Films that contain sulfur: minimum direct gap, electron affinity and ionisation energy

We start from a table of 19 films that contain sulfur. For each one it gives the minimum direct gap, electron affinity and ionisation energy, as calculated with PBE in GPAW 26.7.0. The structures were not relaxed with the same method: that step was done earlier with PBEsol.

```
crystal           crystal structure                    film  minimum direct gap (eV)  electron affinity (eV)  ionisation energy (eV)
Na2SO4(001)                    Fddd                  15.4 Å                      4.9                   2.064                    6.99
Zn2TeS(11-20)                  P3m1                   4.0 Å                      3.2                   2.588                    5.80
MgZnS2(11-20)                   R3m                   3.9 Å                      3.2                   3.208                    6.39
ZnBeS2(11-20)                   R3m                   9.0 Å                      3.1                   3.478                    6.17
LiZnPS4(100)                    I-4                  11.4 Å                      2.8                   3.403                    6.06
MgHg2SeS2(11-20)               P3m1                   4.2 Å                      2.5                   3.465                    5.94
Na2BiSbS4(11-20)                  –  8 Å, Sb at the surface                      1.9                   3.056                    4.78
Cd5SeS4(100)                   Imm2                   8.3 Å                      1.7                   4.272                    5.97
Hg2SeS(010)                      Cm                   4.3 Å                      1.6                   3.788                    5.42
In2CS(11-20)                    R3m                   3.8 Å                      1.5                   4.108                    5.16
GaInS3(10-10)                   R32                   7.4 Å                      1.5                   4.789                    6.27
Sn2TeS(010)                      Cm                   4.3 Å                      1.4                   3.609                    4.75
BaAg2S2(11-20)                P-3m1                   8.6 Å                      1.2                   2.892                    4.05
Hg3SeS2(100)                  I-4m2                   8.4 Å                      0.7                   4.691                    5.39
Pb2SeS(110)                  P4/mmm                   9.0 Å                      0.7                   3.462                    4.16
Ge2TeS(11-20)                   R3m                   6.0 Å                      0.7                   4.152                    4.75
VBS4(100)                       I-4                   5.1 Å                      0.5                   5.396                    5.87
In2CuPS2(100)                 I-4m2                   8.0 Å                      0.4                   4.456                    4.79
KBiS2(110)                   P4/mmm                  11.8 Å                      0.1                   4.115                    4.26
```

If we order the crystals by minimum direct gap, the electron affinity mostly falls along the list. Not every pair follows this. Although Cd5SeS4(100) has a larger minimum direct gap than Pb2SeS(110) (1.7 eV against 0.7 eV), its electron affinity is larger (4.272 eV against 3.462 eV). Of the crystals in the table, 3 contain indium. Their mean electron affinity is 4.451 eV, compared with 3.602 eV for all the others.